The table below covers 13 films with (10-10) faces and gives the work function and surface energy of each. PBEsol calculations in Quantum ESPRESSO 7.5 supply every value.

```
crystal        crystal structure    film  work function (eV)  surface energy (J/m²)
Pd(10-10)                    hcp  14.1 Å               5.335                   1.75
Hf3CN2(10-10)             P6_322   9.4 Å               3.823                   3.33
NiAg(10-10)                 R-3m   6.2 Å               4.825                   1.40
FeCo(10-10)                 R-3m   4.3 Å               4.680                   2.75
WN(10-10)               wurtzite   7.5 Å               4.427                   1.63
NiS(10-10)             NiAs type   5.9 Å               5.403                   0.53
Ni3C(10-10)                 R-3c   3.9 Å               4.951                   2.63
Ru(10-10)                    hcp  11.7 Å               4.927                   3.38
Na3Bi(10-10)            P6_3/mmc   9.4 Å               3.108                   0.59
VP(10-10)              NiAs type   5.3 Å               4.921                   1.90
MoN(10-10)              P6_3/mmc   4.9 Å               4.567                   2.20
BaMoS3(10-10)           P6_3/mmc  11.5 Å               3.677                   0.31
ZrHfN2(10-10)               R-3m   3.7 Å               3.547                   2.84
```

The table's largest work function belongs to NiS(10-10) (5.403 eV), its smallest to Na3Bi(10-10) (3.108 eV). Knowing the work function of a crystal here tells little about its surface energy. The work function hardly separates Ru(10-10) (4.927 eV) from VP(10-10) (4.921 eV), yet their surface energies differ clearly, at 3.38 J/m² and 1.90 J/m².